Below are 9 crystals of space group Immm with their formation energy and mean nearest-neighbour distance. All values were calculated with MACE-MPA-0 using MACE 0.3.16.

| crystal | formation energy (eV/atom) | mean nearest-neighbour distance (Å) |
|---|---|---|
| In3SbTe2 | −0.230 | 3.0669 |
| SnPb2Se2S | −0.513 | 3.0180 |
| Pt2Ir | 0.076 | 2.7440 |
| Ta2Nb3P5 | −0.560 | 2.4390 |
| Ba2CuO3 | −2.069 | 2.2203 |
| ZrNb2N3 | −1.212 | 2.2185 |
| La3Sn2N3O4 | −1.778 | 2.2156 |
| ZnSn2O3 | −1.242 | 2.1432 |
| TaNbO5 | −2.877 | 1.9583 |

On the whole, a higher formation energy goes along with a larger mean nearest-neighbour distance in this table. ZnSn2O3 and Ba2CuO3 go against the trend. With −1.242 eV/atom against −2.069 eV/atom, ZnSn2O3 has the higher formation energy, yet its mean nearest-neighbour distance of 2.1432 Å is smaller than the 2.2203 Å of Ba2CuO3.